Calculated minimum direct gaps of crystals of space group I-42d

The following table holds calculated minimum direct gaps for 8 crystals of space group I-42d. The calculations used HSE06@PBE and were run in GPAW. The crystal structures had been relaxed beforehand with PBE. The mean atomic mass requires no calculation of the crystal. It follows from the formula alone.

```json
[
  {"crystal": "MgCdTe2", "minimum direct gap (eV)": 2.15, "mean atomic mass (u)": 98.0},
  {"crystal": "AlAgTe2", "minimum direct gap (eV)": 1.86, "mean atomic mass (u)": 97.5},
  {"crystal": "ZnCdSe2", "minimum direct gap (eV)": 1.60, "mean atomic mass (u)": 83.9},
  {"crystal": "GeSe2", "minimum direct gap (eV)": 2.49, "mean atomic mass (u)": 76.9},
  {"crystal": "AlAgSe2", "minimum direct gap (eV)": 2.11, "mean atomic mass (u)": 73.2},
  {"crystal": "MgHfN2", "minimum direct gap (eV)": 3.84, "mean atomic mass (u)": 57.7},
  {"crystal": "AlAgS2", "minimum direct gap (eV)": 3.04, "mean atomic mass (u)": 49.7},
  {"crystal": "Si2GeN4", "minimum direct gap (eV)": 4.76, "mean atomic mass (u)": 26.4}
]
```

The largest minimum direct gap in the table belongs to Si2GeN4, the smallest minimum direct gap to ZnCdSe2. The minimum direct gap and the mean atomic mass mostly move in opposite directions: crystals with a larger minimum direct gap usually show a lower mean atomic mass. MgCdTe2 and ZnCdSe2 go against this tendency: MgCdTe2 has the larger minimum direct gap of the two (2.15 eV against 1.60 eV), yet its mean atomic mass, 98.0 u, is higher than that of ZnCdSe2, 83.9 u. The series AlAgS2 3.04 eV, AlAgSe2 2.11 eV, AlAgTe2 1.86 eV replaces one element by the next one down its group, and each replacement lowers the minimum direct gap. The mean minimum direct gap is 2.07 eV for the 3 crystals that contain selenium and 3.13 eV for the others.